Calculations with PET-OMAD-S in UPET 0.3.1 gave the change in volume per atom and distance to the site's neighbours of 13 point defects in crystals that contain nitrogen, which are listed here.

| crystal | crystal structure | defect | change in volume (%) | mean distance to neighbours (Å) |
|---|---|---|---|---|
| AlGaInN3 | P3m1 | 16.7% Ge | -0.383 | 1.90 |
| HfTiN2 | P3m1 | Zr-doped, cell of 48 atoms | 0.163 | 2.25 |
| HfTi3N4 | C2/m | 6.25% O | 0.198 | 2.24 |
| Ba6NO3F2 | C2/m | K-doped, cell of 36 atoms | 0.205 | 2.91 |
| HfN | rock salt | Lu-doped, cell of 54 atoms | 0.344 | 2.29 |
| TaWN2 | P-6m2 | O-doped, cell of 36 atoms | 0.418 | 2.25 |
| Ti3NbN4 | Cmmm | 12.5% C | 0.841 | 2.09 |
| Ti2CN | R-3m | F-doped, cell of 28 atoms | 1.361 | 2.27 |
| In7P5N2 | Cm | 20% Ge | 1.666 | 2.64 |
| CaN2 | I4/mmm | Sr-doped, cell of 24 atoms | 2.429 | 2.62 |
| VRuCN | P3m1 | Sb-doped, cell of 32 atoms | 3.404 | 2.18 |
| Sc3AlN4 | Cmmm | 25% C | 3.415 | 2.23 |
| TaW2N3 | P-6m2 | 16.7% O | 13.584 | 2.42 |

The change in volume per atom and the distance to the site's neighbours show no clear relation in this table. The change in volume per atom ranges from -0.383 % for AlGaInN3 with 16.7% Ge to 13.584 % for TaW2N3 with 16.7% O.